Below you find the volume per atom and bulk modulus for 11 crystals that contain boron. The numbers are calculated values. We used PBEsol in VASP.

```
crystal            volume per atom (Å³)  bulk modulus (GPa)
GaB2P3 (I-4m2)                     14.1              132.79
BAs (rock salt)                    12.0              144.77
GaB5As3P3 (P3m1)                   13.8              130.31
AlB3P4 (P-4m2)                     13.5              140.05
B3SbAsP (Imm2)                     14.2              134.76
MnCoB4 (Pmm2)                       7.6              286.38
ReB3 (R-3m)                         9.0              296.77
HfTaB4 (Immm)                       9.4              292.66
Y3ScB8 (P6/mmm)                    11.4              177.62
GaB2P3 (P3m1)                      14.1              123.19
Ga2BSbAs2 (I-4m2)                  21.1               75.67
```

The volume per atom spans a range from 7.6 Å³ for MnCoB4 to 21.1 Å³ for Ga2BSbAs2. Compare the bulk modulus with the volume per atom. On the whole, a higher bulk modulus comes with a smaller volume per atom.

B3SbAsP and GaB5As3P3 break the pattern. B3SbAsP has the higher bulk modulus, at 134.76 GPa against 130.31 GPa. Its volume per atom, 14.2 Å³, is larger than the 13.8 Å³ of GaB5As3P3. Among the crystals that contain gallium, 4 in all, the mean volume per atom is 15.8 Å³. Among the others it is 11.0 Å³.